For 9 crystals that contain indium, the density, Debye temperature and elastic constant C44 were determined by calculation. The method was PET-MAD-S 1.6 and the code was UPET. The mean atomic mass is not a calculated quantity but follows directly from the chemical formula.

| crystal | structure | mean atomic mass (u) | density (g/cm³) | elastic Debye temperature (K) | C44 (GPa) |
|---|---|---|---|---|---|
| InAlN2 | R-3m | 42.45 | 6.8 | 671.3 | 126 |
| InF3 | ReO3 type | 42.95 | 4.0 | 387.7 | 14 |
| Ga2InAsP2 | I-4m2 | 65.19 | 4.7 | 334.0 | 51 |
| Li2AlInTe4 | I-4 | 83.26 | 4.4 | 178.6 | 19 |
| Al5In3Sb8 | P3m1 | 90.84 | 4.8 | 237.8 | 20 |
| In2SbP | P4/mmm | 95.59 | 6.4 | 265.0 | 27 |
| AlGaIn2Sb4 | R3m | 101.67 | 5.3 | 218.4 | 21 |
| GaInSb2 | R-3m | 107.02 | 6.9 | 205.5 | 41 |
| ZrIn3 | Cu3Au type | 108.92 | 8.1 | 148.9 | 28 |

On the whole, the data show a positive tendency, with a higher elastic constant C44 mostly found alongside a higher density. One exception is In2SbP relative to Ga2InAsP2. The density is 6.4 g/cm³ for In2SbP and 4.7 g/cm³ for Ga2InAsP2, but the elastic constant C44 of In2SbP, 27 GPa, is lower than the 51 GPa of Ga2InAsP2. Across the table, the elastic constant C44 spans from 14 GPa in InF3 up to 126 GPa in InAlN2. For InAlN2 and GaInSb2, the density differs only slightly (6.8 g/cm³ versus 6.9 g/cm³), while the elastic constant C44 differs clearly (126 GPa versus 41 GPa).